The following densities of states near the Fermi level of 10 crystals that contain gallium come from calculations I ran in GPAW with PBEsol+D3(BJ). Structural relaxation was done separately, with PBE+D3(BJ), before these runs. Note on the table: the mean atomic mass is taken from the formula and is not a calculated quantity.

| crystal | structure | DOS within 0.2 eV of the Fermi level (states/eV per atom) | mean atomic mass (u) |
|---|---|---|---|
| GaCuSb2Te5 | P3m1 | 0.292 | 112.75 |
| GaCuTeSe | P3m1 | 0.531 | 84.96 |
| Ga3InTe4 | P3m1 | 0.021 | 104.30 |
| Al2GaInSe6 | P-3m1 | 0.349 | 71.23 |
| GaSbTeSe2 | R3m | 0.164 | 95.41 |
| GaAlP2 | P-3m1 | 0.304 | 39.66 |
| GaN | WC type | 0.274 | 41.87 |
| GaSbTe2Se | R3m | 0.189 | 105.13 |
| GaCuSb2S5 | P3m1 | 0.178 | 59.68 |
| GaSbI | P-3m1 | 0.396 | 106.13 |

The density of states near the Fermi level is highest for GaCuTeSe and lowest for Ga3InTe4. I see no clear relation between density of states near the Fermi level and mean atomic mass in this table.